Longitudinal speed of sound, formation energy, Young's modulus and bulk modulus for crystals of space group I4/mmm

Below you will find 13 crystals of space group I4/mmm. Their longitudinal speed of sound, formation energy, Young's modulus and bulk modulus were computed with SevenNet-0 in SevenNet.

```
crystal        longitudinal speed of sound (km/s)  formation energy (eV/atom)  Young's modulus (GPa)  bulk modulus (GPa)
Cd4Ag5                                       3.10                     -0.0590                     37                  73
Ge3Te2Se                                     4.06                     -0.1334                     78                  56
Ta2Mo3                                       4.75                     -0.2472                    118                 234
AlGa2Co3                                     5.82                     -0.4150                    170                 187
Hf2Nb2C3                                     5.93                     -0.6781                    254                 228
ThPd2Ge2                                     3.83                     -0.8223                     54                 124
Zr4TiC2N3                                    7.72                     -1.3771                    312                 228
La2CuS4                                      4.90                     -1.5690                     72                  87
Zr2HfN3                                      6.58                     -1.7362                    265                 267
HfTi2N3                                      7.34                     -1.7989                    323                 288
Ba3Ru2O7                                     4.73                     -1.9395                    103                  98
Sr2TiN2F2                                    5.57                     -2.2218                    106                  87
Ba4Hf2TiNbO12                                6.11                     -3.1919                    217                 153
```

Crystals with a higher Young's modulus tend to have a higher bulk modulus as well, though not in every case. An example that breaks the pattern: Sr2TiN2F2 (Young's modulus 106 GPa, bulk modulus 87 GPa) and ThPd2Ge2 (Young's modulus 54 GPa, bulk modulus 124 GPa). Although the Young's modulus of Sr2TiN2F2 is higher, its bulk modulus is lower. The bulk modulus ranges from 56 GPa for Ge3Te2Se up to 288 GPa for HfTi2N3. The mean bulk modulus is 234 GPa for the 4 crystals that contain hafnium and 130 GPa for all others. Some of these crystals exist only on paper, and calculations of this kind do not show whether they can be made.